For 10 crystals of two elements, we calculated the band gap, volume per atom and density with HSE06, using the unnamed code. The results are collected in the table below. Unlike the other columns, the mean atomic mass is fixed by the formula and was not calculated.

```
crystal          band gap (eV)  volume per atom (Å³)  mean atomic mass (u)  density (g/cm³)
VW3 (Fm-3m)               0.00                 15.09                   151            16.57
WMo (CsCl type)           0.00                 15.61                   140            14.88
PdRu (WC type)            0.00                 13.93                   104            12.37
ZnTe (wurtzite)           2.19                 29.03                    96             5.52
HfO2 (Pca2_1)             6.08                 11.14                    70            10.46
CdO (wurtzite)            1.11                 16.31                    64             6.54
Ta2O5 (Cmmm)              3.68                 13.73                    63             7.63
ZnS (P6_3mc)              3.29                 19.96                    49             4.05
GaN (wurtzite)            3.21                 11.37                    42             6.11
ZrO2 (P4_2/nmc)           5.74                 11.16                    41             6.11
```

Averaged over the 4 crystals that contain oxygen, the band gap is 4.15 eV. For the remaining crystals, the average is 1.45 eV. Crystals with a larger band gap tend to have a lower mean atomic mass, although the trend is not strict. HfO2 runs against this trend. Its band gap is larger than that of GaN (6.08 eV against 3.21 eV), yet its mean atomic mass is higher (70 u against 42 u).